Computed density and volume per atom for crystals that contain silicon

In LAMMPS, with rigid-ion Morse, the density and volume per atom were calculated for 9 crystals that contain silicon, and the table reports the results. The mean atomic mass is not a calculated result but follows from the formula.

| crystal | structure | mean atomic mass (u) | density (g/cm³) | volume per atom (Å³) |
|---|---|---|---|---|
| SiO2 | C222_1 | 20.0 | 2.2 | 15.180 |
| TiSi3O8 | P3 | 21.7 | 2.0 | 17.918 |
| CaTiSiO5 | C2/c | 24.5 | 3.5 | 11.687 |
| ZrSi3O8 | P2/m | 25.3 | 4.5 | 9.416 |
| ZrTiSi2O8 | Immm | 26.9 | 4.5 | 9.986 |
| ZrSi2GeO8 | R3m | 29.0 | 2.2 | 21.494 |
| TiSi2SnO8 | P3m1 | 29.2 | 2.3 | 21.250 |
| SiGe3O8 | Cc | 31.2 | 5.7 | 9.142 |
| ZrSi2Ge4SnO16 | Cm | 33.9 | 5.7 | 9.838 |

Crystals with a higher density mostly have a smaller volume per atom. The tendency does not hold for ZrSi2GeO8 and TiSi3O8. Of the two, ZrSi2GeO8 has the higher density (2.2 g/cm³ against 2.0 g/cm³), while its volume per atom is larger: 21.494 Å³ against 17.918 Å³. In spite of the larger volume per atom of ZrSi2GeO8, its atoms weigh 29.0 u on average against 21.7 u for TiSi3O8, and this makes ZrSi2GeO8 the denser crystal. Averaged over the 3 crystals that contain germanium, the density comes to 4.5 g/cm³. For the others the mean is 3.2 g/cm³.